Below we give the formation energy and lattice parameter a for 7 crystals of space group Pm-3, as calculated with SevenNet-0 in SevenNet.

```
crystal	formation energy (eV/atom)	a (Å)
V6SnPb	0.1098	4.9909
Nb6CoRh	-0.1340	5.1386
Zr6ZnNi	-0.0984	5.4574
V6SiGe	-0.3999	4.7420
Zr6ZnPt	-0.2822	5.4750
V6GaGe	-0.2666	4.7780
Nb6GaSn	-0.1880	5.2671
```

The highest formation energy belongs to V6SnPb (0.1098 eV/atom) and the lowest formation energy to V6SiGe (−0.3999 eV/atom). No systematic connection between lattice parameter a and formation energy appears in these data.